Calculations with PBEsol in Quantum ESPRESSO give the minimum direct gap and lattice parameter a shown here. The set holds 7 crystals of space group P1 that contain oxygen.

| crystal | minimum direct gap (eV) | a (Å) |
|---|---|---|
| BPO4 | 5.6 | 4.46 |
| HfSiCO6 | 4.7 | 4.32 |
| Li4H4SeSO10 | 4.3 | 4.86 |
| ZrTi2Si3O12 | 4.2 | 5.42 |
| TiSi2GeN4O2 | 2.7 | 5.06 |
| Ta2SbAsO8 | 2.6 | 5.17 |
| SnO2 | 2.4 | 5.74 |

Lattice parameter a and minimum direct gap tend to move in opposite directions. Where the lattice parameter a is larger, the minimum direct gap is mostly smaller. One exception is BPO4 compared with HfSiCO6. The lattice parameter a of BPO4 is larger (4.46 Å against 4.32 Å). Its minimum direct gap, 5.6 eV, is still larger than the 4.7 eV of HfSiCO6. BPO4 has the largest minimum direct gap in the table, at 5.6 eV. SnO2 has the smallest minimum direct gap, at 2.4 eV.